### Films that contain zirconium: surface energy and mean nearest-neighbour distance

Below are the surface energy and mean nearest-neighbour distance of 15 films that contain zirconium. All values come from PET-OMAD-S calculations run in UPET.

```
crystal            crystal structure    film  surface energy (J/m²)  mean nearest-neighbour distance (Å)
Zr3Cu2Rh(100)                   Cmmm   6.8 Å                  1.579                               2.6824
Zr2Au(100)                    I4/mmm   5.0 Å                  1.880                               2.8474
Sr2ZrHfN4(010)                  C2/m   5.0 Å                  1.914                               2.2522
Zr2Ni(101)                    I4/mcm  10.2 Å                  1.817                               2.6027
Zr2HfCN2(010)                   Imm2   6.9 Å                  1.612                               2.2338
ZrPtSi(110)             half-Heusler  10.8 Å                  2.083                               2.5468
ZrTiSi2(100)                  P2_1/m  15.4 Å                  1.883                               2.5405
Zr3Hf3SiC2N3(010)                 Cm   5.0 Å                  3.399                               2.1432
ZrNi(010)                       Cmcm   9.9 Å                  1.433                               2.5863
ZrAl3(100)                    I4/mmm  10.0 Å                  1.717                               2.8012
ZrSiC2(11-20)                 P6_3mc   8.4 Å                  1.329                               1.9171
ZrSi2(001)                      Fddd   4.5 Å                  1.655                               2.4907
ZrTiGe2(010)                    Amm2   5.8 Å                  1.690                               2.6835
Zr2Hf3N5(010)                   Immm   4.5 Å                  1.452                               2.1847
Li2ZrN2(10-11)                 P-3m1  10.0 Å                  2.274                               1.9812
```

Sorting the crystals by surface energy reveals no clear pattern in the mean nearest-neighbour distance. Although their surface energies are close (1.880 J/m² for Zr2Au(100), 1.914 J/m² for Sr2ZrHfN4(010)), the mean nearest-neighbour distance of Zr2Au(100) is 2.8474 Å and that of Sr2ZrHfN4(010) is 2.2522 Å. Zr3Hf3SiC2N3(010) has the highest surface energy, 3.399 J/m², while ZrSiC2(11-20) has the lowest, 1.329 J/m².